## Table of minimum optical phonon frequency, maximum zone-centre phonon frequency without LO shift and volume per atom for crystals of three elements

Below are the minimum optical phonon frequency, maximum zone-centre phonon frequency without LO shift and volume per atom of 9 crystals of three elements. All values were calculated with PBE using VASP.

| crystal | structure | min. optical phonon at Γ (cm⁻¹) | max. phonon at Γ, no LO shift (cm⁻¹) | volume per atom (Å³) |
|---|---|---|---|---|
| CdPb2Te3 | P-3m1 | 29 | 113.20 | 33.086 |
| Al4SbAs3 | R3m | 48 | 365.80 | 25.146 |
| GaIn3P4 | P-4m2 | 60 | 332.38 | 24.975 |
| HfTiSi | half-Heusler | −40 | 229.15 | 20.338 |
| YAsO4 | I4_1/amd | 97 | 837.04 | 13.538 |
| CoIrSi2 | P2_1 | 104 | 405.92 | 12.319 |
| SiCO4 | I-4 | 220 | 1071.75 | 10.834 |
| NbAlB4 | Pmmm | 175 | 949.10 | 8.865 |
| Mg2FeH6 | Fm-3m | 208 | 1910.30 | 7.256 |

As a rough rule here, the larger the volume per atom, the lower the maximum zone-centre phonon frequency without LO shift. The trend does not hold for Al4SbAs3 compared with HfTiSi. With 25.146 Å³ against 20.338 Å³, Al4SbAs3 has the larger volume per atom, but its maximum zone-centre phonon frequency without LO shift of 365.80 cm⁻¹ is higher than that of HfTiSi, which is 229.15 cm⁻¹. None of the other crystals reaches the volume per atom of CdPb2Te3, which is 33.086 Å³, and none goes below that of Mg2FeH6, which is 7.256 Å³.

A quick reading guide for the phonon table: negative values mark imaginary frequencies. Where one appears, the structure is not stable in this form.